In the following table I have gathered the volume per atom and formation energy of 8 crystals that contain germanium, which were obtained from r2SCAN calculations carried out in the unnamed plane-wave code. The mean atomic mass is included for comparison, and it is obtained from the chemical formula rather than from the calculations.

```
crystal         structure  volume per atom (Å³)  formation energy (eV/atom)  mean atomic mass (u)
Os3Ge            P6_3/mmc                14.196                       0.551                   161
GeSnCO               P3m1                15.415                       0.152                    55
Si4GeSn              P3m1                22.799                       0.107                    51
Si11Ge               P3m1                20.353                       0.004                    32
Ir3Ge              I4/mcm                14.272                      -0.092                   162
Ba4Mg2In2Si3Ge       Fmm2                31.027                      -0.463                    82
YAuGe              P6_3mc                20.915                      -0.933                   120
TiGeO4             P2_1/c                 9.864                      -2.529                    31
```

The two ends of the range of volume per atom are Ba4Mg2In2Si3Ge, with the largest volume per atom of 31.027 Å³, and TiGeO4, with the smallest volume per atom of 9.864 Å³. Knowing the formation energy of a crystal in this table does not give a clear indication of its volume per atom. A mean volume per atom of 24.726 Å³ is found for the 3 crystals that contain silicon, against 14.932 Å³ for all the others.